## Crystals that contain indium: computed formation energy, density and degree of spin polarisation near the Fermi level

Listed are 12 crystals that contain indium with their formation energy, density and degree of spin polarisation near the Fermi level, all calculated with PBEsol as implemented in the unnamed plane-wave code.

```
crystal              formation energy (eV/atom)  density (g/cm³)  degree of spin polarisation (%)
In2CoF4 (I4/mmm)                          -1.55              5.4                              100
In2CuSnO6 (P-6m2)                         -1.29              6.8                               59
Li2TmIn (Heusler)                         -0.28              6.1                               85
InCoAu2Sn2 (Immm)                         -0.01             11.6                               42
In2Co3Te2 (R-3m)                           0.03              8.6                               45
TiGa2InSb4 (Pmm2)                          0.03              5.4                               86
In2Co2Au (P3m1)                            0.09             10.9                               56
Mn3In2Re3C2 (P-4m2)                        0.19             12.5                               13
Mn3In2Re3C2 (Pmmm)                         0.20             12.4                                0
VIn2CS (P-6m2)                             0.21              5.8                               35
Mn3In2Re3C2 (P4mm)                         0.22             12.5                                3
In2Co3Ag3Bi2 (Pmm2)                        0.25             10.0                               36
```

A higher density generally goes with a lower degree of spin polarisation near the Fermi level across these crystals. The tendency does not hold for In2Co2Au and VIn2CS. With a higher density (10.9 g/cm³ against 5.8 g/cm³), In2Co2Au still has a higher degree of spin polarisation near the Fermi level (56 % against 35 %). Among these crystals, the highest degree of spin polarisation near the Fermi level belongs to In2CoF4 and the lowest degree of spin polarisation near the Fermi level to Mn3In2Re3C2 (Pmmm). Averaged over the 3 crystals that contain rhenium, the degree of spin polarisation near the Fermi level is 5 %, compared with 60 % for the rest.